Crystals of space group Pmm2: density and volume per atom

SCAN calculations performed in VASP provide the density and volume per atom of the 10 crystals of space group Pmm2 collected here. Of the quantities in the table, the mean atomic mass alone is fixed by the formula and is not a calculated result.

| crystal | density (g/cm³) | mean atomic mass (u) | volume per atom (Å³) |
|---|---|---|---|
| NbVN2 | 7.259 | 43 | 9.83 |
| NbW2MoC4 | 11.840 | 76 | 10.60 |
| TiNbW2C4 | 10.752 | 70 | 10.74 |
| TaNbN2 | 11.663 | 75 | 10.74 |
| Fe2Ni6Pd3Pt | 11.111 | 82 | 12.18 |
| Ba2ScTaO6 | 7.053 | 60 | 14.05 |
| Si3Ge2SnC2 | 4.655 | 47 | 16.60 |
| ZnHgSeS | 6.540 | 94 | 23.93 |
| ZnHgTeSe | 6.926 | 118 | 28.32 |
| MgHgTeSe | 5.858 | 108 | 30.58 |

Volume per atom and density are negatively correlated in this set: crystals whose volume per atom is larger mostly have a lower density. This does not apply to every pair. TaNbN2 has a larger volume per atom than NbVN2 (10.74 Å³ and 9.83 Å³) and nevertheless a higher density (11.663 g/cm³ and 7.259 g/cm³). That TaNbN2 is denser than NbVN2 while having the larger volume per atom is explained by the heavier atoms of TaNbN2, with a mean atomic mass of 75 u against 43 u. Density is mean atomic mass divided by volume per atom, so this is the whole explanation. For the crystals that contain selenium, 3 in number, the volume per atom averages 27.61 Å³. The others average 12.11 Å³. No crystal in the table exceeds the volume per atom of MgHgTeSe (30.58 Å³), and none falls below that of NbVN2 (9.83 Å³).